### Computed density of states near the Fermi level, longitudinal speed of sound, density and heat capacity at 300 K for a set of elemental crystals

For 8 elemental crystals, the density of states near the Fermi level, longitudinal speed of sound, density and heat capacity at 300 K listed here were obtained from calculations with PBEsol, carried out in VASP.

```
crystal	structure	DOS within 0.2 eV of the Fermi level (states/eV per atom)	longitudinal speed of sound (km/s)	density (g/cm³)	isobaric heat capacity at 300 K (J/(K·mol of atoms))
Na	C2/m	0.47	3.46	1.076	26.1
Ag	hcp	0.29	3.91	10.733	25.4
Y	fcc	1.46	3.98	4.810	25.7
Ge	diamond	0.02	4.99	5.282	23.2
Cu	R-3m	0.30	5.12	9.294	24.3
Ir	R-3m	1.06	5.34	22.594	25.0
Tc	fcc	1.08	6.77	11.579	25.1
P	R-3m	0.21	6.79	3.406	22.1
```

Of the crystals in the table, Na has the highest heat capacity at 300 K, at 26.1 J/(K·mol of atoms), and P the lowest, at 22.1 J/(K·mol of atoms). Crystals with a higher longitudinal speed of sound tend, on the whole, to have a lower heat capacity at 300 K. An exception is found in Tc and Ge. The longitudinal speed of sound of Tc is higher (6.77 km/s against 4.99 km/s), but its heat capacity at 300 K, at 25.1 J/(K·mol of atoms), is higher than that of Ge, at 23.2 J/(K·mol of atoms).